**Crystals of space group P3m1 that contain sulfur: calculated formation energy, mean nearest-neighbour distance and density**

The formation energy, mean nearest-neighbour distance and density of 11 crystals of space group P3m1 that contain sulfur have been calculated with PBE+D3(BJ), using the unnamed plane-wave code. The results are collected in the following table. It should be kept in mind that the mean atomic mass is given by the formula alone. These calculations do not establish that all of the crystals can be made. Some of them exist only on paper.

| crystal | formation energy (eV/atom) | mean atomic mass (u) | mean nearest-neighbour distance (Å) | density (g/cm³) |
|---|---|---|---|---|
| Hf5Se3S7 | -1.5808 | 90.25 | 2.575 | 6.685 |
| Hf3TiSe4S4 | -1.4357 | 85.62 | 2.553 | 6.422 |
| Zr3HfSe7S | -1.3818 | 86.42 | 2.659 | 5.979 |
| Hf2TeSeS2 | -1.3743 | 104.61 | 2.617 | 7.230 |
| Hf4PtSe8S2 | -1.2027 | 107.00 | 2.613 | 7.702 |
| Ta3VS8 | -1.1290 | 70.86 | 2.438 | 6.568 |
| VSeS | -0.8403 | 53.99 | 2.378 | 5.157 |
| NbSnSe2S2 | -0.6563 | 72.28 | 2.571 | 5.452 |
| Al6Ga2Te2Se3S3 | -0.5859 | 55.60 | 2.454 | 3.743 |
| GaIn3Se2S2 | -0.5327 | 79.53 | 2.555 | 4.980 |
| Sn5Se3S7 | -0.4838 | 70.33 | 2.624 | 4.983 |

The density ranges from 3.743 g/cm³ for Al6Ga2Te2Se3S3 to 7.702 g/cm³ for Hf4PtSe8S2. Crystals with a higher density tend to have a higher mean atomic mass as well. Against the trend, a higher density is found for Ta3VS8 than for Zr3HfSe7S (6.568 g/cm³ and 5.979 g/cm³), whereas the mean atomic mass of Ta3VS8 is lower: 70.86 u, compared with 86.42 u. Zr3HfSe7S is the less dense of the two, although its atoms are heavier. This is explained by the room they take up: the volume per atom is 24.000 Å³ for Zr3HfSe7S, against 17.914 Å³ for Ta3VS8. Since density is the mean atomic mass divided by the volume per atom, the larger volume outweighs the higher mass. VSeS and GaIn3Se2S2 also depart from the tendency. Although a higher density is obtained for VSeS (5.157 g/cm³, compared with 4.980 g/cm³ for GaIn3Se2S2), its mean atomic mass of 53.99 u is lower than the 79.53 u found for GaIn3Se2S2. That GaIn3Se2S2 is less dense than VSeS despite its heavier atoms follows from the space they occupy. The volume per atom is 26.519 Å³ in GaIn3Se2S2 and 17.386 Å³ in VSeS, and since density is mean atomic mass over volume per atom, the larger volume of GaIn3Se2S2 decides the comparison.